We calculated the band gaps of 9 crystals of space group P4/mmm that contain oxygen with PBE in VASP 6.6.1 and list the results below. The calculations rest on structures relaxed earlier with LDA. Unlike the other columns, the mean atomic mass comes from the formula, not from the calculations.

```
crystal    mean atomic mass (u)  band gap (eV)
LiInO                     45.92           0.00
La2YScO6                  50.77           1.84
BaZr2PbO6                 62.30           3.47
Ba2TaRuO6                 65.27           0.00
Ba2HfPbO6                 75.63           0.67
ReMoO6                    47.27           0.00
Ba2TaFeO6                 60.74           0.00
Na2TaNbO6                 41.58           1.77
Ba2ScTaO6                 59.66           1.10
```

Knowing the band gap of a crystal in this set says little about its mean atomic mass.

Calculated with PBE, band gaps tend to fall short of measured ones. Whether every crystal listed here can actually be made is not settled by such calculations, and some are known only on paper.